Each of the 17 crystals of space group Cmmm in the table has its volume per atom and net spin moment per atom listed, as calculated with PBE+U in VASP.

| crystal | volume per atom (Å³) | net moment per atom (μB) |
|---|---|---|
| Gd5In11Fe4Ni2 | 21.49 | 1.3 |
| Ba2Lu2Mn4O11 | 12.53 | 0.8 |
| Ba4TaFeO8 | 16.12 | 0.0 |
| CsMn2F7 | 16.21 | 0.0 |
| La4CrAgO8 | 15.02 | 0.0 |
| NiAuF4 | 13.82 | 0.2 |
| Sr4FeMoO8 | 14.33 | 0.3 |
| La4VAgO8 | 15.20 | 0.0 |
| Sr2La2Cr4O11 | 12.82 | 0.0 |
| Gd2Fe3Si6 | 16.14 | 1.1 |
| Ba4TiCr3O12 | 12.72 | 0.3 |
| La4FeAgO8 | 15.17 | 0.0 |
| Gd11Ni4Ag9 | 22.89 | 3.4 |
| Ba2La2Ni4O11 | 12.83 | 0.2 |
| Ba2Mn2CuO5 | 16.65 | 0.0 |
| GdCoSi2Ge | 17.34 | 1.4 |
| GdCr6Sn6 | 18.99 | 0.1 |

- The largest volume per atom in the table belongs to Gd11Ni4Ag9, at 22.89 Å³. At the other end is Ba2Lu2Mn4O11, with 12.53 Å³.
- For these crystals, the net spin moment per atom and the volume per atom show no evident connection.
- The 5 crystals that contain gadolinium have a mean volume per atom of 19.37 Å³. The others average 14.45 Å³.